**Calculated volume per atom, formation energy, band gap on the k-point mesh and maximum atomic spin moment of crystals of space group R3m that contain oxygen**

Listed here are the volume per atom, formation energy, band gap on the k-point mesh and maximum atomic spin moment of 8 crystals of space group R3m that contain oxygen, as obtained from PBE+U calculations run in VASP. A gap below 0.1 eV counts as zero.

```
crystal     volume per atom (Å³)  formation energy (eV/atom)  gap on the k-point mesh (eV)  max. spin moment of an atom (μB)
BaV3O6                      11.5                       -2.24                          0.00                               1.7
CaV3O6                      10.9                       -2.29                          0.00                               1.7
Li2Cr3OsO8                  10.9                       -2.16                          1.06                               3.0
Rb2Mn3PdO6                  18.7                       -1.52                          0.25                               3.8
AlFe2O4                     10.5                       -2.23                          0.20                               4.3
KMnAl10O17                  11.2                       -3.22                          0.00                               4.1
KFe11O17                    13.0                       -1.72                          1.99                               4.3
SrV3O6                      11.1                       -2.28                          0.00                               1.7
```

There is a tendency for the band gap on the k-point mesh to be larger when the formation energy is higher. Compare Rb2Mn3PdO6 with Li2Cr3OsO8. The formation energy of Rb2Mn3PdO6 is higher (-1.52 eV/atom against -2.16 eV/atom), while its band gap on the k-point mesh is smaller (0.25 eV against 1.06 eV), contrary to the tendency. If we separate the 3 crystals that contain vanadium from the rest, their mean band gap on the k-point mesh is 0.00 eV, against 0.70 eV for the rest.